This table reports calculated distance to the site's neighbours and change in volume per atom for 9 point defects in crystals that contain aluminium. All values come from PET-MAD-S 1.6 calculations performed in UPET.

| crystal | crystal structure | defect | mean distance to neighbours (Å) | change in volume (%) |
|---|---|---|---|---|
| CaAl2Ni3 | P6/mmm | Ba-doped, cell of 36 atoms | 3.26 | 2.0 |
| Al | fcc | Hg-doped, cell of 27 atoms | 2.88 | 1.7 |
| VAlFe2 | Immm | 12.5% Zn, +2% biaxial strain in the (110) plane | 2.54 | 1.1 |
| AlGa2InAs4 | Pm | 6.25% Se | 2.61 | 0.5 |
| Al2AsP | Cm | Ge-doped, cell of 48 atoms | 2.39 | 0.3 |
| Sr2Al2GaGe | Pmm2 | Zn-doped, cell of 24 atoms | 2.46 | 0.0 |
| Al4Ga3As4N3 | Imm2 | 25% Si | 2.44 | -0.8 |
| AlGa4Sb5 | R3m | Ge-doped, cell of 30 atoms | 2.45 | -1.6 |
| Al2SbAs | R3m | Be-doped, cell of 28 atoms | 2.39 | -2.1 |

Of all entries, Ba-doped CaAl2Ni3 has the largest change in volume per atom and Be-doped Al2SbAs the smallest change in volume per atom, at 2.0 % and -2.1 % respectively. The data suggest a general tendency: where the change in volume per atom is larger, the distance to the site's neighbours is usually larger too. An exception is Ge-doped Al2AsP. Its change in volume per atom (0.3 %) is larger than that of Ge-doped AlGa4Sb5 (-1.6 %), yet its distance to the site's neighbours, 2.39 Å, is smaller than the 2.45 Å of Ge-doped AlGa4Sb5.